The table below lists the ionisation energy, electron affinity, surface energy and minimum direct gap of 12 films that contain antimony, all calculated with PBEsol in Quantum ESPRESSO.

| crystal | crystal structure | film | ionisation energy (eV) | electron affinity (eV) | surface energy (J/m²) | minimum direct gap (eV) |
|---|---|---|---|---|---|---|
| KCdSb(100) | P4/nmm | 11.9 Å | 3.33 | 3.174 | 0.4 | 0.156 |
| LiLaSb2(100) | P4/nmm | 6.5 Å | 3.32 | 2.860 | 1.0 | 0.458 |
| Ga3In2SbAs4(100) | I-4m2 | 4.2 Å | 4.55 | 3.960 | 0.5 | 0.592 |
| Sb2PClO(100) | P4/nmm | 7.8 Å | 4.78 | 4.263 | 0.3 | 0.638 |
| SrCd2Sb2(11-20) | P-3m1 | 9.4 Å | 3.97 | 3.307 | 0.5 | 0.665 |
| AlIn2SbAs2(010) | Imm2 | 4.3 Å | 4.78 | 3.800 | 0.5 | 0.976 |
| In2SbP(11-20) | P3m1 | 8.7 Å | 4.98 | 3.901 | 0.4 | 1.075 |
| In5SbP4(11-20) | R3m | 8.5 Å | 5.03 | 3.951 | 0.5 | 1.083 |
| Al5Sb2P3(100) | I-4m2 | 4.1 Å | 4.97 | 3.843 | 0.6 | 1.127 |
| Sb4Te5Se(010) | Cm | 4.2 Å | 4.83 | 3.612 | 0.3 | 1.243 |
| Ga4InSb5(11-20) | R3m | 4.4 Å | 4.84 | 3.887 | 0.4 | 1.244 |
| Ga4InSbAs4(11-20) | R3m | 4.1 Å | 5.13 | 3.752 | 0.5 | 1.587 |

Of the crystals in the table, Ga4InSbAs4(11-20) has the highest ionisation energy, 5.13 eV, and LiLaSb2(100) has the lowest, 3.32 eV. Compare the minimum direct gap with the ionisation energy: where one is larger, the other is usually higher too. A counterexample is found in Sb4Te5Se(010) and In2SbP(11-20): 1.243 eV against 1.075 eV in minimum direct gap, so Sb4Te5Se(010) has the larger minimum direct gap, but 4.83 eV against 4.98 eV in ionisation energy, so its ionisation energy is lower. Another case that goes against the trend involves Ga4InSb5(11-20) and In5SbP4(11-20). Although the minimum direct gap of Ga4InSb5(11-20) (1.244 eV) is larger than that of In5SbP4(11-20) (1.083 eV), the ionisation energy of Ga4InSb5(11-20) (4.84 eV) is lower than that of In5SbP4(11-20) (5.03 eV). If we take only the 6 crystals that contain indium, we find a mean ionisation energy of 4.88 eV, compared with 4.20 eV for all others.